# Formation energy and Young's modulus calculated for crystals that contain sulfur

The formation energy and Young's modulus of 8 crystals that contain sulfur, calculated at the PBEsol level with the unnamed plane-wave code, are listed in the table.

<table>
<tr><th>crystal</th><th>structure</th><th>formation energy (eV/atom)</th><th>Young's modulus (GPa)</th></tr>
<tr><td>Ba2AlOsS6</td><td>Fm-3m</td><td>-1.0430</td><td>92.1</td></tr>
<tr><td>NaBiS2</td><td>Cccm</td><td>-0.7736</td><td>72.1</td></tr>
<tr><td>NaLi2TaSe3S</td><td>Cm</td><td>-0.9995</td><td>11.1</td></tr>
<tr><td>TiSiS4</td><td>I4_1/amd</td><td>-0.8608</td><td>118.3</td></tr>
<tr><td>InBiS3</td><td>R3c</td><td>-0.4682</td><td>43.7</td></tr>
<tr><td>Mg3HgTe3S</td><td>Pmm2</td><td>-0.7145</td><td>34.5</td></tr>
<tr><td>ThRbCuS3</td><td>Cmcm</td><td>-1.5067</td><td>45.1</td></tr>
<tr><td>NaAlS2</td><td>I-42d</td><td>-1.2224</td><td>31.9</td></tr>
</table>

Within this table, the Young's modulus shows no systematic dependence on the formation energy.